# Results for films with (110) faces: mean nearest-neighbour distance and surface energy

In the table below are the mean nearest-neighbour distance and surface energy of 13 films with (110) faces. These values were not taken from elsewhere but calculated by us with SevenNet-l3i5 in SevenNet 0.13.0.

```
crystal       crystal structure    film  mean nearest-neighbour distance (Å)  surface energy (J/m²)
Fe3Si(110)                Fm-3m   7.9 Å                                2.400                    1.4
BAs(110)            zinc blende  11.9 Å                                2.052                    1.0
InSb(110)           zinc blende   9.2 Å                                2.861                    0.3
AlCu(110)                P4/mmm  18.0 Å                                2.593                    1.2
MgO(110)              rock salt   4.5 Å                                2.086                    2.2
GaAs(110)           zinc blende   4.1 Å                                2.410                    0.5
ZnNi(110)                P4/mmm  11.5 Å                                2.504                    1.4
TiO2(110)              P4_2/mnm  12.9 Å                                1.877                    0.4
Li2LuIn(110)            Heusler   7.2 Å                                2.851                    0.7
VAu4(110)                  I4/m  13.8 Å                                2.797                    0.8
CoGe(110)                  C2/m  10.6 Å                                2.379                    1.3
Cr2In(110)               I4/mmm   4.3 Å                                2.426                    1.8
GaCuSe2(110)              I-42d   6.0 Å                                2.388                    0.3
```

As far as this table shows, the surface energy and the mean nearest-neighbour distance vary independently of each other.